# Calculated maximum gap near the Fermi level and maximum atomic spin moment for yttrium-doped crystals that contain oxygen

Entries: 7 yttrium-doped crystals that contain oxygen. For each, maximum gap near the Fermi level and maximum atomic spin moment as calculated with HSE06 (unnamed code). Relaxation was done separately, with r2SCAN.

| crystal | crystal structure | defect | max. gap near the Fermi level (eV) | max. spin moment of an atom (μB) |
|---|---|---|---|---|
| LiNbO3 | R3c | Y-doped, cell of 40 atoms | 2.309 | 0.786 |
| Ta2O5 | Cmmm | Y-doped, cell of 28 atoms | 2.990 | 0.558 |
| SrO2 | Cmcm | Y-doped, cell of 36 atoms | 3.037 | 0.501 |
| ZrO2 | Pca2_1 | Y-doped, cell of 24 atoms | 3.954 | 0.467 |
| CaSO4 | Cmcm | Y-doped, cell of 48 atoms | 6.958 | 0.394 |
| MgO2 | Pa-3 | Y-doped, cell of 48 atoms | 4.655 | 0.074 |
| Hf3TiO8 | P-43m | Y-doped, cell of 48 atoms | 4.984 | 0.053 |

Range of maximum gap near the Fermi level: from 2.309 eV for Y-doped LiNbO3 to 6.958 eV for Y-doped CaSO4. Crystals with a larger maximum atomic spin moment mostly have a smaller maximum gap near the Fermi level. Y-doped CaSO4 vs Y-doped MgO2: the maximum atomic spin moment of Y-doped CaSO4 is larger (0.394 μB vs 0.074 μB), its maximum gap near the Fermi level larger (6.958 eV vs 4.655 eV). Contrary to the trend.